We calculate the distance to the site's neighbours and change in volume per atom of 7 point defects in crystals that contain silicon with PBE, using VASP, and collect the results in the table below.

| crystal | crystal structure | defect | mean distance to neighbours (Å) | change in volume (%) |
|---|---|---|---|---|
| FeCoSi | P-3m1 | 16.7% Ga, −1.2% biaxial strain in the (0001) plane | 2.5790 | 0.3 |
| Si6Ge5Sn | Cm | As-doped, cell of 24 atoms | 2.5317 | 0.6 |
| Si2GeSn | Pmm2 | Ga-doped, −2.4% biaxial strain in the (001) plane, cell of 32 atoms | 2.5066 | 0.4 |
| SiGe2Pb | Pmm2 | Ga-doped, cell of 32 atoms | 2.4724 | -2.2 |
| Si3GeC4 | P-43m | Li-doped, cell of 32 atoms | 2.1026 | 0.4 |
| SiGe | R3m | 6.25% C | 2.0838 | -3.9 |
| MgZnSiO4 | Imma | Sb-doped, cell of 28 atoms | 2.0134 | 6.4 |

The change in volume per atom is largest for Sb-doped MgZnSiO4, at 6.4 %, and smallest for SiGe with 6.25% C, at -3.9 %. The change in volume per atom and the distance to the site's neighbours show no clear relation in this table.